The table below lists the maximum zone-centre phonon frequency without LO shift and minimum optical phonon frequency of 8 crystals that contain tungsten, as calculated with revPBE in SIESTA. The column for mean atomic mass is included for comparison. It is fixed by the formula rather than obtained from the calculations.

| crystal | mean atomic mass (u) | max. phonon at Γ, no LO shift (cm⁻¹) | min. optical phonon at Γ (cm⁻¹) |
|---|---|---|---|
| WO3 (Cmcm) | 58.0 | 977 | 73 |
| CrWO6 (P4/mmm) | 41.5 | 836 | -567 |
| WMoN2 (P3m1) | 77.0 | 706 | 91 |
| TaWO4 (Cmmm) | 71.5 | 669 | 120 |
| Ta2WN3 (P-62m) | 98.0 | 642 | 143 |
| TiWO4 (Cmmm) | 49.3 | 639 | 145 |
| WSi2 (I4/mmm) | 80.0 | 445 | 256 |
| TiW (Cmmm) | 115.9 | 234 | 149 |

On the whole, the maximum zone-centre phonon frequency without LO shift is lower where the minimum optical phonon frequency is higher, though the tendency is not without exceptions. An exception is WO3: its minimum optical phonon frequency is higher than that of CrWO6 (73 cm⁻¹ against -567 cm⁻¹), yet its maximum zone-centre phonon frequency without LO shift is higher (977 cm⁻¹ against 836 cm⁻¹). Where the table gives a negative phonon frequency, the frequency is in fact imaginary. This means the structure cannot be stable as it stands.